### Calculated maximum atomic spin moment, volume per atom and formation energy of crystals of space group P-3m1

Calculations with PBE in VASP gave the maximum atomic spin moment, volume per atom and formation energy of 13 crystals of space group P-3m1. The table below shows the results. The mean atomic mass is not a calculated result. It follows from the chemical formula.

| crystal | mean atomic mass (u) | max. spin moment of an atom (μB) | volume per atom (Å³) | formation energy (eV/atom) |
|---|---|---|---|---|
| NaVS2 | 34.5 | 1.85 | 18.3 | −1.018 |
| SrNi6B4 | 43.9 | 0.00 | 12.2 | −0.283 |
| BaCu2GeO4 | 50.1 | 0.14 | 17.5 | −1.001 |
| FeCo5 | 58.4 | 2.46 | 11.0 | 0.030 |
| Ti3Nb2Mn7 | 59.5 | 0.72 | 13.5 | −0.178 |
| Co6AgIr | 81.7 | 1.73 | 12.2 | 0.152 |
| EuMg2Sb2 | 88.8 | 6.62 | 29.6 | −0.743 |
| Ta5VB4 | 99.9 | 0.00 | 13.3 | −0.429 |
| CrPtSe2 | 101.3 | 3.05 | 18.4 | −0.147 |
| Hf4Cr2BN | 105.3 | 2.39 | 15.8 | −0.268 |
| Mn3HgTe4 | 109.5 | 3.67 | 26.5 | −0.113 |
| Cs2MnNiI6 | 114.1 | 4.30 | 40.9 | −0.922 |
| Cs2MnPtI6 | 127.7 | 4.29 | 41.5 | −0.846 |

Most crystals with a larger volume per atom also show a larger maximum atomic spin moment. The tendency does not hold for BaCu2GeO4 and FeCo5. The volume per atom of BaCu2GeO4 is larger: 17.5 Å³ against 11.0 Å³. But its maximum atomic spin moment is smaller: 0.14 μB against 2.46 μB. Averaged over the 4 crystals that contain manganese, the volume per atom is 30.6 Å³. Averaged over the others, it is 16.5 Å³.